**Density and mean nearest-neighbour distance for crystals of space group P-62m**

Calculations with PBE in VASP provided the density and mean nearest-neighbour distance for the 9 crystals of space group P-62m in the following table. Unlike the other columns, the mean atomic mass follows from the formula alone and was not calculated.

| crystal | mean atomic mass (u) | density (g/cm³) | mean nearest-neighbour distance (Å) |
|---|---|---|---|
| CaHgAs | 105 | 6.99 | 2.9970 |
| LaPtSn | 151 | 10.36 | 2.9719 |
| CaHgP | 91 | 6.49 | 2.9229 |
| Zn3Cu2Au7 | 142 | 14.41 | 2.7613 |
| Zr10Al3P3 | 68 | 5.78 | 2.7545 |
| TiPdGe | 76 | 7.92 | 2.5832 |
| Ti3P2Se3 | 55 | 5.01 | 2.5275 |
| ZrCuP | 62 | 6.77 | 2.5163 |
| Nb2VN3 | 46 | 7.67 | 2.1421 |

In general, a higher mean atomic mass goes with a larger mean nearest-neighbour distance in this table, though not in every case. One case against the tendency: LaPtSn, with a higher mean atomic mass than CaHgAs (151 u against 105 u), has a mean nearest-neighbour distance of 2.9719 Å, which is smaller than the 2.9970 Å of CaHgAs.